For 8 point defects in crystals that contain vanadium I computed density of states near the Fermi level and outward shift of the neighbours at the PBEsol level in GPAW. The table gives the values.

```
crystal   crystal structure                               defect  DOS within 0.4 eV of the Fermi level (states/eV per atom)  mean outward shift of neighbours (Å)
ZrV2            cubic Laves          V vacancy, cell of 23 atoms                                                        1.6                                  -0.2
V                       bcc          V vacancy, cell of 31 atoms                                                        1.5                                  -0.2
VGe3                  Pm-3n         Ge vacancy, cell of 31 atoms                                                        0.7                                  -0.1
VPtSi          half-Heusler         Si vacancy, cell of 23 atoms                                                        0.9                                   0.0
V3Co                  Pm-3n   V-on-Co antisite, cell of 32 atoms                                                        1.0                                   0.0
VAl                 WC type          V vacancy, cell of 35 atoms                                                        0.8                                   0.0
TaVBe2B2              P-6m2  Ta-on-Be antisite, cell of 24 atoms                                                        0.4                                   0.1
VS2                       –   S vacancy, sheet, cell of 35 atoms                                                        0.5                                   0.4
```

In most cases a higher density of states near the Fermi level goes along with a smaller outward shift of the neighbours. An exception is the Si vacancy in VPtSi: its density of states near the Fermi level (0.9 states/eV per atom) is higher than that of the Ge vacancy in VGe3 (0.7 states/eV per atom), yet its outward shift of the neighbours (0.0 Å) is larger than that of the Ge vacancy in VGe3 (-0.1 Å).